**Calculated elastic constants C33 for crystals of four elements**

UPET 0.3.1 calculations at the PET-OMat-S level provide the elastic constants C33 listed here for 12 crystals of four elements. Mean atomic masses in the table follow from the formulas and are not results of the calculations.

```
crystal      structure  C33 (GPa)  mean atomic mass (u)
MnBe3AgAu3          R3     191.15                 97.59
MgZn2Hg3Te6       P3m1      69.11                126.87
K2FeAgH6        P4/mmm      37.09                 24.80
Ti6AlGaC2       P4/mmm     298.82                 40.79
Li2MnCoAs2       P-4m2      95.32                 46.27
Ta2CrMoN4         P3m1     298.33                 70.73
TiNb3Al2Rh6      P-3m1     287.17                 83.17
Ti4ZnSiC2        P-6m2     254.45                 38.62
TiCo6Si3Sn3       P3m1     372.94                 64.76
Co6NiPdSi8          R3     342.95                 46.46
InNi3CuAg        P-6m2     267.63                 77.05
Mg4SnTeSe4         R3m      98.25                 65.94
```

The highest elastic constant C33 in the table belongs to TiCo6Si3Sn3 (372.94 GPa), the lowest to K2FeAgH6 (37.09 GPa). No clear relation between elastic constant C33 and mean atomic mass can be seen in this table.

Whether every crystal listed here can actually be made is not settled by these calculations. Some are known only on paper.